### Table of surface energy and mean nearest-neighbour distance for films that contain copper

This entry records surface energy and mean nearest-neighbour distance of 6 films that contain copper. The values were calculated with rigid-ion Morse, using LAMMPS 22 Jul 2025.

```
crystal           crystal structure    film  surface energy (J/m²)  mean nearest-neighbour distance (Å)
SrFeCuO3(010)                  Amm2   5.9 Å                    1.5                                 1.95
CuScO2(11-20)                  R-3m   6.4 Å                    1.1                                 1.91
LiCuO(110)                   I4/mmm  12.0 Å                    0.3                                 1.90
ScAlCu2O4(11-20)              P-3m1   6.0 Å                    1.0                                 1.86
Cu2O(111)                     Pn-3m   5.0 Å                    0.7                                 1.85
AlCuO2(11-20)              P6_3/mmc   4.3 Å                    1.6                                 1.77
```

Across these crystals, the mean nearest-neighbour distance showed no clear dependence on the surface energy. In surface energy, the table spanned 0.3 J/m² (LiCuO(110)) to 1.6 J/m² (AlCuO2(11-20)).